The table lists density of states near the Fermi level and work function for 11 films with (100) faces, all calculated with PBE in CP2K 2026.2. These calculations used structures relaxed previously with PBEsol.

| crystal | crystal structure | film | DOS within 0.2 eV of the Fermi level (states/eV per atom) | work function (eV) |
|---|---|---|---|---|
| Co2NiSi6(100) | I4/mmm | 7.5 Å | 0.5 | 5.1 |
| MoSiGe(100) | I4mm | 8.1 Å | 0.6 | 4.8 |
| Mn5Fe3Os2B10(100) | – | 7 Å, Os at the surface | 0.4 | 4.7 |
| NbAl2Ru(100) | I-4m2 | 7.9 Å | 0.4 | 4.4 |
| W3Si5Ge(100) | Fmm2 | 9.1 Å | 0.5 | 4.4 |
| NbAl3(100) | I4/mmm | 3.8 Å | 1.0 | 4.3 |
| HfTiSi3Ge(100) | C2 | 6.5 Å | 0.6 | 4.1 |
| HfVNiSi2(100) | I-4m2 | 3.7 Å | 1.0 | 4.0 |
| TiW2(100) | Fmmm | 6.3 Å | 1.3 | 3.8 |
| LaSi2(100) | I4_1/amd | 6.4 Å | 0.6 | 3.6 |
| K2Au3(100) | Immm | 9.7 Å | 0.2 | 3.0 |

In work function, the table spanned 3.0 eV (K2Au3(100)) to 5.1 eV (Co2NiSi6(100)). In this set, density of states near the Fermi level and work function appeared unrelated.